## Ionisation energy, band gap and electron affinity across films that contain oxygen

CP2K 2026.2 calculations with LDA give the ionisation energy, band gap and electron affinity of the 11 films that contain oxygen listed here. All crystal structures had been relaxed with PBEsol prior to these calculations.

| crystal | crystal structure | film | ionisation energy (eV) | band gap (eV) | electron affinity (eV) |
|---|---|---|---|---|---|
| AlInO3(11-20) | R3c | 10.3 Å | 7.0 | 1.75 | 5.218 |
| Cu2O(111) | Pn-3m | 7.3 Å | 5.3 | 0.61 | 4.693 |
| YCrO3(001) | Pnma | 10.4 Å | 4.2 | 0.35 | 3.863 |
| Sc2SeSO(11-20) | P6_3mc | 5.3 Å | 5.2 | 1.42 | 3.818 |
| Sc2O3(0001) | P-3m1 | 16.6 Å | 7.4 | 3.62 | 3.732 |
| Al2O3(110) | C2/m | 5.7 Å | 7.6 | 3.85 | 3.723 |
| MgSiO3(100) | C2/m | 12.3 Å | 8.2 | 4.48 | 3.722 |
| MgO(11-20) | wurtzite | 8.3 Å | 5.7 | 2.78 | 2.962 |
| YAlO3(11-20) | R-3c | 7.9 Å | 6.8 | 3.91 | 2.914 |
| ScAlO3(100) | C2/m | 18.5 Å | 6.8 | 4.06 | 2.727 |
| Mg2ZnO3(001) | I4/mmm | 12.7 Å | 4.7 | 2.06 | 2.602 |

Ionisation energy and band gap tend to increase together across the table. Compared with ScAlO3(100), Sc2O3(0001) has a higher ionisation energy, 7.4 eV against 6.8 eV, but a smaller band gap, 3.62 eV against 4.06 eV.

MgSiO3(100) has the highest ionisation energy (8.2 eV), YCrO3(001) the lowest (4.2 eV). Crystals that contain aluminium (4 in total) average 7.0 eV in ionisation energy, the others 5.8 eV.